Listed below are the mean nearest-neighbour distance and net spin moment per atom of 9 crystals that contain copper, as calculated with PBEsol in VASP. No calculation is needed for the mean atomic mass, which follows from the formula alone.

```
crystal              mean nearest-neighbour distance (Å)  net moment per atom (μB)  mean atomic mass (u)
NiCu3 (Cmme)                                      2.4182                      0.06                  62.3
Ni2CuAg (Amm2)                                    2.4910                      0.06                  72.2
MgCd2CuO4 (R3m)                                   2.0161                      0.07                  47.1
NiCu (Fdd2)                                       2.4522                      0.10                  61.1
CoNi2Cu4Pt (P4/mmm)                               2.5014                      0.32                  78.2
Sr2FeCuO6 (Fm-3m)                                 2.0370                      0.35                  39.1
Cr2CuSe4 (spinel)                                 2.3832                      0.74                  69.1
CrFeCu4Ge2 (R-3m)                                 2.5091                      0.80                  63.4
Fe2Co5Cu3 (P3m1)                                  2.4394                      1.21                  59.7
```

For the crystals that contain iron, 3 in number, the mean net spin moment per atom is 0.79 μB. The rest come to 0.23 μB. Sorting the entries by net spin moment per atom does not put them in any recognisable order of mean nearest-neighbour distance. Calculations of this kind do not show whether all of these crystals can be made. Some of them exist only on paper.